The following table gathers calculated values of the band gap, volume per atom and effective electron mass for 18 crystals of space group Imma. All of them come from r2SCAN calculations carried out in the unnamed code.

\begin{tabular}{lrrr}
\hline
crystal & band gap (eV) & volume per atom (Å³) & electron mass (mₑ) \\
\hline
YAlO3 & 4.955 & 10.117 & 0.779 \\
ScZnAlO4 & 4.045 & 10.633 & 0.390 \\
MgGa2O4 & 3.446 & 10.093 & 0.283 \\
KNbWO6 & 3.166 & 15.419 & 0.771 \\
CsNbWO6 & 3.134 & 15.620 & 0.782 \\
BaHfTi2O7 & 2.993 & 12.319 & 0.958 \\
BaZrTi2O7 & 2.869 & 12.350 & 0.890 \\
ZnAlInO4 & 2.797 & 11.060 & 0.282 \\
LiWBiO6 & 1.850 & 15.840 & 0.764 \\
Y2Cu2SeSO2 & 1.843 & 15.774 & 0.321 \\
LiMoBiO6 & 1.825 & 15.805 & 0.992 \\
BaTi2SnO7 & 1.711 & 12.434 & 0.479 \\
ZnCdSb2O7 & 1.526 & 11.989 & 0.231 \\
ZnCdSiS4 & 0.953 & 19.462 & 0.516 \\
ZrPtS4 & 0.774 & 21.571 & 0.413 \\
HfSnS4 & 0.728 & 23.583 & 0.239 \\
PtSnSe4 & 0.516 & 25.567 & 0.362 \\
ZnCdGeS4 & 0.359 & 20.299 & 0.176 \\
\hline
\end{tabular}

The volume per atom is largest for PtSnSe4 (25.567 Å³) and smallest for MgGa2O4 (10.093 Å³). The volume per atom and the band gap broadly run against each other: where the volume per atom is larger, the band gap is usually smaller. One exception is CsNbWO6: its volume per atom of 15.620 Å³ is larger than that of ZnCdSb2O7 (11.989 Å³), but its band gap, 3.134 eV, is larger than the 1.526 eV of ZnCdSb2O7. For KNbWO6 and ZnAlInO4, the volume per atom values are 15.419 Å³ and 11.060 Å³, respectively, so KNbWO6 has the larger volume per atom. Its band gap of 3.166 eV is nevertheless larger than the 2.797 eV of ZnAlInO4, which again goes against the tendency.